Computed work function, density of states near the Fermi level, energy above the bulk and layer spacing of sheets that contain tellurium

For 13 sheets that contain tellurium, work function, density of states near the Fermi level, energy above the bulk and layer spacing were calculated with LDA in CP2K and are given in the table.

```
crystal         form  work function (eV)  DOS within 0.2 eV of the Fermi level (states/eV per atom)  energy above the bulk (J/m²)  layer spacing (Å)
Tl2GePbTe2  2 layers               5.051                                                       0.09                           0.2             12.147
Sc2Te2Se    2 layers               5.394                                                       0.13                           0.3              9.663
In3Te4      2 layers               5.143                                                       0.21                           0.3             13.288
ZrTeSe      3 layers               5.172                                                       0.24                           0.2              6.366
MoTe2       2 layers               4.709                                                       0.25                           0.3              6.940
ZrTe2       3 layers               5.141                                                       0.30                           0.3              6.606
TiTe2       2 layers               5.116                                                       0.45                           0.3              6.494
SiTe2       5 layers               5.048                                                       0.45                           0.2              6.628
ZrTiPTe2    2 layers               5.287                                                       0.45                           0.3              9.486
Ni2SbTe2    2 layers               4.777                                                       0.50                           0.4              7.768
MnFeTe2     2 layers               4.452                                                       0.52                           0.4              6.476
CrTe2       2 layers               5.260                                                       0.61                           0.5              6.013
Ti2Te2C     2 layers               4.632                                                       0.96                           0.3              6.443
```

Where the layer spacing was larger, the density of states near the Fermi level was mostly lower. The comparison of Ni2SbTe2 with ZrTeSe ran the other way. With 7.768 Å against 6.366 Å, Ni2SbTe2 had the larger layer spacing, yet its density of states near the Fermi level of 0.50 states/eV per atom was higher than the 0.24 states/eV per atom of ZrTeSe.